**Values of density, formation energy and volume per atom for crystals of space group C2/m**

The following 10 crystals of space group C2/m are shown with density, formation energy and volume per atom. The calculations used PET-OMat-S and were run in UPET.

\begin{tabular}{lrrr}
\hline
crystal & density (g/cm³) & formation energy (eV/atom) & volume per atom (Å³) \\
\hline
TaAg5 & 11.273 & 0.2028 & 17.68 \\
CoNi2Pd & 9.741 & 0.0470 & 12.05 \\
TiTa2CrW2 & 13.985 & -0.0235 & 16.41 \\
FeGe & 7.651 & -0.1002 & 13.94 \\
TiAl3 & 3.230 & -0.1589 & 16.56 \\
Ni5Te8 & 7.803 & -0.2223 & 21.52 \\
GePbI4 & 5.531 & -0.4294 & 39.40 \\
Co3PtSi8 & 6.048 & -0.4534 & 13.65 \\
Al5InN6 & 4.995 & -0.9109 & 9.25 \\
Na3Li2Cl5 & 2.086 & -1.9397 & 20.71 \\
\hline
\end{tabular}

Sorting these crystals by density gives no clear order in volume per atom. The density follows from two numbers: the mean atomic mass and the volume per atom. Divide the first by the second. For u and Å³, the factor 1.6605 converts to g/cm³. At 39.40 Å³, the volume per atom of GePbI4 is the largest here. The volume per atom of Al5InN6, 9.25 Å³, is the smallest.